# Crystals of space group R-3m that contain carbon: calculated Fermi velocity and lattice parameter c

What follows is a table of 17 crystals of space group R-3m that contain carbon together with their Fermi velocity and lattice parameter c, each value calculated with PBEsol in the unnamed code.

```
crystal  mean Fermi velocity (×10⁵ m/s)   c (Å)
Ti2C                                3.0  14.318
TiCrC2                              2.9  14.425
TaVC2                               5.0  14.744
NbVC2                               4.9  14.765
Nb2C                                3.7  14.814
TaWC2                               7.8  15.174
Hf2BC                               6.0  16.619
YTaC2                               5.7  16.630
ErZrC2                              1.3  16.688
Hf2PC                               7.0  17.611
Ta2CS                               5.6  17.856
LaNbC2                              4.4  17.878
Gd2C                                2.8  18.285
Zr2SiC                              5.8  19.994
W2SiC                               5.2  20.197
Nb2AlC                              4.2  20.983
Hf2InC                              6.2  22.019
```

Looking at the Fermi velocity column, TaWC2 stands at the top with 7.8 ×10⁵ m/s, whereas ErZrC2, at 1.3 ×10⁵ m/s, has the lowest Fermi velocity of the table. No clear connection between the lattice parameter c and the Fermi velocity can be seen in these results. If the crystals that contain hafnium are taken separately, their 3 values of Fermi velocity average 6.4 ×10⁵ m/s, whereas the others average 4.5 ×10⁵ m/s.